Here are 19 films that contain nitrogen with their surface energy and mean nearest-neighbour distance, all calculated with PET-OMAD-S in UPET 0.3.1.

| crystal | crystal structure | film | surface energy (J/m²) | mean nearest-neighbour distance (Å) |
|---|---|---|---|---|
| B2PN(11-20) | R3m | 8.7 Å | 0.72 | 1.63 |
| ZrTa2N3(10-10) | P-62m | 13.7 Å | 2.95 | 2.08 |
| Ti2NbN3(110) | I4/mmm | 4.3 Å | 1.17 | 2.08 |
| TiNbN2(001) | I4_1/amd | 6.5 Å | 1.09 | 2.08 |
| In2PN(11-20) | R3m | 3.8 Å | 0.53 | 2.17 |
| ZrMoN2(11-20) | P-6m2 | 7.4 Å | 1.81 | 2.11 |
| InAlN2(11-20) | P3m1 | 4.9 Å | 1.62 | 1.90 |
| MgSiN2(11-20) | P3m1 | 7.7 Å | 1.01 | 1.77 |
| AlInSbN(11-20) | P3m1 | 7.7 Å | 0.19 | 2.11 |
| HfTiN(100) | Pmn2_1 | 6.3 Å | 2.42 | 2.02 |
| Hf2SN2(11-20) | P6_3/mmc | 7.2 Å | 1.66 | 2.16 |
| ZrTi2N3(010) | Immm | 4.4 Å | 1.35 | 2.07 |
| ScInN2(010) | Cmmm | 11.5 Å | 1.09 | 2.22 |
| ZrTi4N5(001) | I4/m | 6.5 Å | 1.30 | 2.06 |
| BaMg2N2(110) | P2/m | 8.0 Å | 0.19 | 2.17 |
| Hf2Ti2C3N(11-20) | R-3m | 7.9 Å | 3.41 | 2.11 |
| Sc2InN3(001) | Immm | 4.8 Å | 3.02 | 2.22 |
| Ta2WCN2(010) | Amm2 | 18.4 Å | 3.26 | 2.03 |
| Hf5CN4(110) | I4/m | 10.2 Å | 2.16 | 2.16 |

I see no clear relation between the surface energy and the mean nearest-neighbour distance in this table.